### Band gap and ionisation energy of sheets that contain arsenic

What follows are the calculated band gap and ionisation energy of 9 sheets that contain arsenic. The method was LDA, and the program was CP2K.

```
crystal              form  band gap (eV)  ionisation energy (eV)
SiAs         single layer            1.7                   5.464
GeAsSe           3 layers            1.6                   5.510
AlBAs2       single layer            1.5                   5.174
As2Te2S          2 layers            0.8                   4.964
BiAs3Te4Se2  single layer            0.7                   5.081
BAs              3 layers            0.6                   5.016
AsP          single layer            0.4                   4.481
SbAsTe2Se    single layer            0.3                   4.701
Ga3As2N      single layer            0.2                   4.800
```

The band gap spans a range from 0.2 eV for Ga3As2N to 1.7 eV for SiAs. Crystals with a larger band gap tend to have a higher ionisation energy as well. AsP and Ga3As2N break the pattern. The band gap of AsP, 0.4 eV, is larger than the 0.2 eV of Ga3As2N. Even so, its ionisation energy is lower: 4.481 eV against 4.800 eV.